Values of formation energy and density of states near the Fermi level for 6 crystals of space group I4/mmm that contain selenium. They were calculated in GPAW with LDA.

```
crystal     formation energy (eV/atom)  DOS within 0.2 eV of the Fermi level (states/eV per atom)
Hg2SnTeSe2                      -0.179                                                       0.30
Cd2SnTeSe2                      -0.340                                                       0.24
TlCu2Se2                        -0.218                                                       0.43
HgSe                            -0.073                                                       0.46
Zn2SnTeSe2                      -0.218                                                       0.26
GaSe                            -0.419                                                       0.24
```

Down one group: Zn2SnTeSe2 0.26 states/eV per atom, Cd2SnTeSe2 0.24 states/eV per atom, Hg2SnTeSe2 0.30 states/eV per atom. The density of states near the Fermi level does not change in one direction. A higher formation energy mostly goes with a higher density of states near the Fermi level in this table. Hg2SnTeSe2 goes against this: its formation energy is higher than that of TlCu2Se2 (-0.179 eV/atom against -0.218 eV/atom), yet its density of states near the Fermi level is lower (0.30 states/eV per atom against 0.43 states/eV per atom). The 3 crystals that contain tellurium have a mean density of states near the Fermi level of 0.27 states/eV per atom. The others have a mean density of states near the Fermi level of 0.38 states/eV per atom.